## Table of effective electron mass and band gap for crystals of four elements

The calculations used PBEsol as implemented in CP2K. They were carried out for 14 crystals of four elements. The table gives the resulting effective electron mass and band gap. Before these calculations, all structures were relaxed with HSE06.

```
crystal     structure  electron mass (mₑ)  band gap (eV)
ZnCd4Te4Se      I-4m2                0.05           0.51
Cd4SiSnO8        P2/m                0.15           0.55
SiGe2Sn3N8         Cm                0.16           0.89
Zn2GeSnO6          R3                0.20           1.83
HfCd4SiO8        P2/m                0.21           1.06
Si2GeSn3N8         Cm                0.27           1.28
SrAlGaSe4      P4/nbm                0.32           1.67
LuAl2BiO6      P4/mmm                0.39           2.67
LaLuAl2O6      P4/mmm                0.43           3.06
LuYAl2O6       P4/mmm                0.43           2.87
Ba3Zr2HfO9      P-3m1                0.45           3.18
Ba3Zr2TiO9      P-3m1                0.55           2.46
Ba3Zr2PbO9      P-3m1                0.62           3.05
Rb2KNb3O9        P3m1                1.17           2.65
```

In most pairs of crystals, the one with the larger band gap also has the larger effective electron mass. LaLuAl2O6 and Rb2KNb3O9 go against this tendency. LaLuAl2O6 has the larger band gap, 3.06 eV against 2.65 eV. Yet its effective electron mass is smaller, 0.43 mₑ against 1.17 mₑ. LuYAl2O6 and Ba3Zr2TiO9 likewise contradict the tendency. Of the two, LuYAl2O6 has the larger band gap (2.87 eV versus 2.46 eV). The effective electron mass of LuYAl2O6 (0.43 mₑ) is still smaller than that of Ba3Zr2TiO9 (0.55 mₑ).